The table below lists the outward shift of the neighbours and defect formation energy of 17 point defects in crystals that contain oxygen, all calculated with MACE-MPA-0 in MACE.

| crystal | crystal structure | defect | mean outward shift of neighbours (Å) | defect formation energy (eV) |
|---|---|---|---|---|
| BaIr2O6 | P-31m | Ir vacancy, cell of 26 atoms | 0.359 | 3.5 |
| KNb2CuO6 | R32 | Cu vacancy, cell of 39 atoms | 0.301 | -1.2 |
| MgZnO2 | P3m1 | Mg vacancy (site 2 of 3), cell of 35 atoms | 0.285 | 6.9 |
| HfO2 | Pca2_1 | Hf vacancy, cell of 23 atoms | 0.238 | 4.8 |
| MgZn4CdO6 | Cm | Zn vacancy (site 3 of 4), cell of 35 atoms | 0.236 | 4.2 |
| MgZn4O5 | R3m | Zn vacancy (site 4 of 4), cell of 29 atoms | 0.221 | 4.7 |
| LaGaO3 | R-3c | La vacancy, cell of 29 atoms | 0.179 | 11.4 |
| Hf3GeO8 | P-43m | Hf vacancy, cell of 23 atoms | 0.159 | 16.5 |
| Sc2AlGaO6 | R3 | Sc vacancy (site 2 of 2), cell of 39 atoms | 0.157 | 11.4 |
| Zn3TeO6 | R3 | Zn vacancy (site 3 of 3), cell of 39 atoms | 0.152 | 4.3 |
| LaAlO3 | Imma | Al vacancy, cell of 39 atoms | 0.130 | 11.0 |
| Sr2HfTiO6 | I4/m | Sr vacancy, cell of 39 atoms | 0.106 | 7.4 |
| Sr2Ca2Sb2O | Imm2 | Sr-on-Ca antisite (14-fold site), cell of 35 atoms | 0.104 | 0.3 |
| ScAlO3 | R-3 | Sc vacancy, cell of 39 atoms | 0.102 | 11.5 |
| CdSb2O6 | P-31m | Sb vacancy, cell of 26 atoms | -0.087 | 12.4 |
| In2CdO4 | spinel | O vacancy, cell of 27 atoms | -0.094 | 4.2 |
| Zn3CdO4 | P3m1 | O vacancy (site 1 of 4), cell of 31 atoms | -0.148 | 3.9 |

Across the table, outward shifts of the neighbours run from -0.148 Å for the O vacancy in Zn3CdO4 to 0.359 Å for the Ir vacancy in BaIr2O6. Knowing the outward shift of the neighbours of a crystal here says little about its defect formation energy. Among the 4 crystals that contain cadmium, the mean outward shift of the neighbours is -0.023 Å, compared with 0.192 Å among the others. Similar outward shifts of the neighbours, 0.104 Å for the Sr-on-Ca antisite in Sr2Ca2Sb2O and 0.102 Å for the Sc vacancy in ScAlO3, go here with clearly different defect formation energies, 0.3 eV and 11.5 eV.